**Density of states near the Fermi level and Fermi velocity for a set of crystals that contain carbon**

In the table below are the density of states near the Fermi level and Fermi velocity of 8 crystals that contain carbon. These values were not taken from elsewhere but calculated by us with AM05 in ABINIT. Before these calculations, the crystal structures had been relaxed with PBE. The column for mean atomic mass is derived from the formulas alone and required no calculation.

```json
[
  {"crystal": "TiNbC2 (P-6m2)", "mean atomic mass (u)": 41.2, "DOS within 0.2 eV of the Fermi level (states/eV per atom)": 0.684, "mean Fermi velocity (×10⁵ m/s)": 2.8},
  {"crystal": "ZrNbC2 (P-6m2)", "mean atomic mass (u)": 52.0, "DOS within 0.2 eV of the Fermi level (states/eV per atom)": 0.724, "mean Fermi velocity (×10⁵ m/s)": 2.9},
  {"crystal": "HfNbC2 (P-6m2)", "mean atomic mass (u)": 73.9, "DOS within 0.2 eV of the Fermi level (states/eV per atom)": 0.707, "mean Fermi velocity (×10⁵ m/s)": 3.0},
  {"crystal": "NbSiC2 (P3m1)", "mean atomic mass (u)": 36.3, "DOS within 0.2 eV of the Fermi level (states/eV per atom)": 0.595, "mean Fermi velocity (×10⁵ m/s)": 3.0},
  {"crystal": "NbCrC2 (P-6m2)", "mean atomic mass (u)": 42.2, "DOS within 0.2 eV of the Fermi level (states/eV per atom)": 0.582, "mean Fermi velocity (×10⁵ m/s)": 3.0},
  {"crystal": "TaSiC2 (P3m1)", "mean atomic mass (u)": 58.3, "DOS within 0.2 eV of the Fermi level (states/eV per atom)": 0.486, "mean Fermi velocity (×10⁵ m/s)": 3.3},
  {"crystal": "SiC (rock salt)", "mean atomic mass (u)": 20.0, "DOS within 0.2 eV of the Fermi level (states/eV per atom)": 0.153, "mean Fermi velocity (×10⁵ m/s)": 4.9},
  {"crystal": "SiC (Pmma)", "mean atomic mass (u)": 20.0, "DOS within 0.2 eV of the Fermi level (states/eV per atom)": 0.213, "mean Fermi velocity (×10⁵ m/s)": 7.8}
]
```

Of all the entries, SiC (Pmma) shows the highest Fermi velocity, namely 7.8 ×10⁵ m/s, and TiNbC2 the lowest, namely 2.8 ×10⁵ m/s. The table suggests that a higher Fermi velocity goes, more often than not, with a lower density of states near the Fermi level. This tendency does not hold everywhere. ZrNbC2 has a higher Fermi velocity than TiNbC2 (2.9 ×10⁵ m/s against 2.8 ×10⁵ m/s), yet its density of states near the Fermi level of 0.724 states/eV per atom is higher than the 0.684 states/eV per atom of TiNbC2. Along TiNbC2 2.8 ×10⁵ m/s, ZrNbC2 2.9 ×10⁵ m/s, HfNbC2 3.0 ×10⁵ m/s, where only one element is replaced by the next one down its group, each step brings a rise in the Fermi velocity.